On the Young's modulus and transverse speed of sound of crystals of two elements

The Young's modulus and transverse speed of sound of 14 crystals of two elements were calculated with MACE-MPA-0+D3(BJ) by means of MACE 0.3.16. The values are reported in the table below. No calculation enters the mean atomic mass, which is fixed by the formula of each crystal.

```json
[
  {"crystal": "CdS (wurtzite)", "mean atomic mass (u)": 72, "Young's modulus (GPa)": 32, "transverse speed of sound (km/s)": 1.55},
  {"crystal": "RbF (rock salt)", "mean atomic mass (u)": 52, "Young's modulus (GPa)": 35, "transverse speed of sound (km/s)": 1.87},
  {"crystal": "ZnTe (P6_222)", "mean atomic mass (u)": 96, "Young's modulus (GPa)": 70, "transverse speed of sound (km/s)": 2.06},
  {"crystal": "ZnS (wurtzite)", "mean atomic mass (u)": 49, "Young's modulus (GPa)": 81, "transverse speed of sound (km/s)": 2.71},
  {"crystal": "CdS (rock salt)", "mean atomic mass (u)": 72, "Young's modulus (GPa)": 91, "transverse speed of sound (km/s)": 2.40},
  {"crystal": "SiO2 (P3_121)", "mean atomic mass (u)": 20, "Young's modulus (GPa)": 93, "transverse speed of sound (km/s)": 4.02},
  {"crystal": "HfO2 (I4_1/amd)", "mean atomic mass (u)": 70, "Young's modulus (GPa)": 125, "transverse speed of sound (km/s)": 2.34},
  {"crystal": "ZrO2 (P4_2/nmc)", "mean atomic mass (u)": 41, "Young's modulus (GPa)": 143, "transverse speed of sound (km/s)": 2.97},
  {"crystal": "TiO2 (I4_1/amd)", "mean atomic mass (u)": 27, "Young's modulus (GPa)": 149, "transverse speed of sound (km/s)": 3.78},
  {"crystal": "SnO2 (rutile)", "mean atomic mass (u)": 50, "Young's modulus (GPa)": 222, "transverse speed of sound (km/s)": 3.56},
  {"crystal": "TiO2 (rutile)", "mean atomic mass (u)": 27, "Young's modulus (GPa)": 258, "transverse speed of sound (km/s)": 4.86},
  {"crystal": "HfO2 (rutile)", "mean atomic mass (u)": 70, "Young's modulus (GPa)": 268, "transverse speed of sound (km/s)": 3.34},
  {"crystal": "RuAs2 (Pnnm)", "mean atomic mass (u)": 84, "Young's modulus (GPa)": 283, "transverse speed of sound (km/s)": 3.69},
  {"crystal": "HfO2 (Pca2_1)", "mean atomic mass (u)": 70, "Young's modulus (GPa)": 286, "transverse speed of sound (km/s)": 3.25}
]
```

Of all entries, the transverse speed of sound of TiO2 (rutile) is the highest, with 4.86 km/s. The transverse speed of sound of CdS (wurtzite) is the lowest, with 1.55 km/s. Crystals with a higher transverse speed of sound tend to have a higher Young's modulus as well. An exception is provided by SiO2 and HfO2 (Pca2_1). The transverse speed of sound is higher for SiO2, at 4.02 km/s compared with 3.25 km/s, yet the Young's modulus of SiO2 is lower, at 93 GPa compared with 286 GPa. A mean transverse speed of sound of 3.52 km/s is obtained for the 8 crystals that contain oxygen, as compared with 2.38 km/s for the others.